## Mean nearest-neighbour distance and formation energy across crystals that contain sulfur

For 7 crystals that contain sulfur, mean nearest-neighbour distance and formation energy were calculated with rVV10 using the unnamed code. The results are tabulated below.

| crystal | structure | mean nearest-neighbour distance (Å) | formation energy (eV/atom) |
|---|---|---|---|
| ZrSnS4 | P-3m1 | 2.6049 | -1.10 |
| WMoSe3S | P3m1 | 2.5290 | -0.61 |
| SiPS3 | Pc | 2.1175 | -0.26 |
| SnPbSeS | Pmc2_1 | 2.7411 | -0.57 |
| H6C8S | P2_1 | 1.2082 | -0.09 |
| NbTeS | R3m | 2.6184 | -0.76 |
| AlGa2Tl3Se3S3 | Cm | 2.5491 | -0.40 |

Crystals with a larger mean nearest-neighbour distance mostly have a lower formation energy. An exception: the mean nearest-neighbour distance of SnPbSeS is larger than that of ZrSnS4 (2.7411 Å against 2.6049 Å), whereas its formation energy is higher (-0.57 eV/atom against -1.10 eV/atom). The formation energy is highest for H6C8S, at -0.09 eV/atom, and lowest for ZrSnS4, at -1.10 eV/atom.